# A comparison of transverse speed of sound, minimum optical phonon frequency, Poisson's ratio and maximum zone-centre phonon frequency without LO shift across crystals that contain tungsten

Listed below are 11 crystals that contain tungsten, each with its transverse speed of sound, minimum optical phonon frequency, Poisson's ratio and maximum zone-centre phonon frequency without LO shift, all calculated with PBE as implemented in VASP 6.6.1.

| crystal | transverse speed of sound (km/s) | min. optical phonon at Γ (cm⁻¹) | Poisson's ratio | max. phonon at Γ, no LO shift (cm⁻¹) |
|---|---|---|---|---|
| VWN2 (Imm2) | 4.49 | 235.02 | 0.2332 | 634 |
| WSi2 (I4/mmm) | 4.42 | 252.25 | 0.1639 | 434 |
| W3MoO12 (R-3) | 4.30 | -326.76 | 0.2274 | 995 |
| ZrWC2 (P-6m2) | 3.72 | 160.06 | 0.2798 | 726 |
| Zr3Ru2WSi3 (Amm2) | 3.56 | 121.31 | 0.2634 | 401 |
| WSnO4 (P4/mmm) | 3.33 | 127.43 | 0.2932 | 574 |
| WS3 (P6/mmm) | 3.08 | -119.25 | 0.2717 | 446 |
| ZrWC2 (Pmm2) | 3.01 | 115.09 | 0.3363 | 618 |
| HfWO4 (P2_1) | 2.99 | 109.27 | 0.3226 | 738 |
| TaWMo2 (P2/m) | 2.83 | 141.95 | 0.3082 | 234 |
| ZrWC (P3m1) | 2.73 | 128.56 | 0.3342 | 608 |

The transverse speed of sound ranges from 2.73 km/s for ZrWC to 4.49 km/s for VWN2. Crystals with a higher Poisson's ratio tend, on the whole, to have a lower transverse speed of sound. ZrWC2 (Pmm2) departs from this trend. Its Poisson's ratio is higher than that of TaWMo2 (0.3363 against 0.3082), yet its transverse speed of sound is higher (3.01 km/s against 2.83 km/s). In the phonon frequencies tabulated here, a negative entry denotes an imaginary frequency, which indicates that the structure is not stable in this form.